Here the ionisation energy, band gap and mean nearest-neighbour distance of 11 films with (11-20) faces that contain oxygen are shown. Each value was calculated in VASP, with r2SCAN as the method.

| crystal | crystal structure | film | ionisation energy (eV) | band gap (eV) | mean nearest-neighbour distance (Å) |
|---|---|---|---|---|---|
| SrZrO2(11-20) | R3m | 7.3 Å | 2.633 | 0.2 | 2.0993 |
| PdAs2O6(11-20) | P-31m | 7.3 Å | 6.787 | 0.4 | 1.8162 |
| TiSbO3(11-20) | R3m | 5.6 Å | 3.919 | 0.5 | 1.9090 |
| ZnCdO2(11-20) | P3m1 | 6.8 Å | 5.898 | 1.2 | 1.9710 |
| CdGeO3(11-20) | R-3c | 5.3 Å | 6.414 | 1.7 | 1.9163 |
| ScInO3(11-20) | R3m | 6.8 Å | 6.325 | 2.9 | 2.0214 |
| La2SO2(11-20) | P-3m1 | 4.0 Å | 4.759 | 3.2 | 2.3446 |
| LaLuO3(11-20) | P3m1 | 7.5 Å | 4.296 | 3.3 | 2.1895 |
| MgSiO3(11-20) | R3c | 4.8 Å | 6.549 | 4.1 | 1.7703 |
| YAlO3(11-20) | R-3c | 5.3 Å | 6.574 | 4.6 | 1.9111 |
| NaCNO(11-20) | R3m | 3.5 Å | 6.899 | 5.6 | 1.4564 |

In general, the mean nearest-neighbour distance tends to be smaller where the ionisation energy is higher. This is a tendency, not a strict rule. The trend does not hold everywhere. Compared with TiSbO3(11-20), ScInO3(11-20) has a higher ionisation energy (6.325 eV against 3.919 eV), but its mean nearest-neighbour distance is larger (2.0214 Å against 1.9090 Å). The highest ionisation energy in the table is found for NaCNO(11-20) (6.899 eV), and the lowest ionisation energy for SrZrO2(11-20) (2.633 eV).